**Data on band gaps for crystals of space group I4/mmm that contain oxygen**

Calculations with PBEsol in FLEUR supplied the band gaps shown here for 13 crystals of space group I4/mmm that contain oxygen. Relaxation of the structures had been done with HSE06 ahead of these runs. Unlike the other columns, the mean atomic mass comes directly from the formula, not from calculation.

```
crystal  mean atomic mass (u)  band gap (eV)
Bi2TeO2                 115.5            0.0
Bi2SeO2                 105.8            0.4
Bi2SO2                   96.4            0.8
Ca4Bi2O                  84.9            0.8
ZrPb2O4                  81.4            1.8
Sr2PbO4                  63.8            1.5
Ba2ZrO4                  61.4            3.0
Sr2SnO4                  51.1            2.8
Ca2PbO4                  50.2            1.6
Ca2HfO4                  46.1            3.5
Ca2SnO4                  37.6            2.9
Ca2ZrO4                  33.6            3.1
Ca2SiO4                  24.6            4.3
```

At 4.3 eV, the band gap of Ca2SiO4 is the largest listed. Bi2TeO2 sits at the other end with 0.0 eV. As a rule, though not always, the entries with a higher mean atomic mass show a smaller band gap. Consider Ba2ZrO4 and Ca2PbO4. Although the mean atomic mass of Ba2ZrO4 is higher (61.4 u against 50.2 u), its band gap is larger: 3.0 eV against 1.6 eV. For Bi2SO2 0.8 eV, Bi2SeO2 0.4 eV, Bi2TeO2 0.0 eV, where one element moves down its group, the band gap goes down at every step. Averaged over the 4 crystals that contain bismuth, the band gap is 0.5 eV. For the rest, it is 2.7 eV. Measured band gaps are usually larger than those calculated with PBEsol.